Band gap, mean nearest-neighbour distance and density for crystals of space group C2

Below are 9 crystals of space group C2 with their band gap, mean nearest-neighbour distance and density. All values come from LDA calculations run in SIESTA 5.4.2.

\begin{tabular}{lrrr}
\hline
crystal & band gap (eV) & mean nearest-neighbour distance (Å) & density (g/cm³) \\
\hline
AlIn3As2P2 & 0.7 & 2.4517 & 4.86 \\
Si3Ge3N8 & 3.2 & 1.7558 & 4.76 \\
SiO2 & 6.6 & 1.6165 & 2.01 \\
AgMoP2Se6 & 0.0 & 2.3266 & 5.45 \\
Al3In2As5 & 1.1 & 2.4815 & 4.65 \\
Sc2B3N5 & 1.7 & 1.6021 & 3.79 \\
TiTaSi3Ge & 0.0 & 2.5361 & 7.53 \\
In2CuAgTe2Se2 & 0.0 & 2.5255 & 6.01 \\
Mg2Ag4SiGeTe8 & 0.3 & 2.6319 & 5.56 \\
\hline
\end{tabular}

Crystals with a larger band gap mostly have a lower density. Si3Ge3N8 goes against this tendency. Its band gap is larger than that of Al3In2As5 (3.2 eV against 1.1 eV), yet its density is higher (4.76 g/cm³ against 4.65 g/cm³). The 3 crystals that contain germanium have a mean density of 5.95 g/cm³, the others one of 4.46 g/cm³.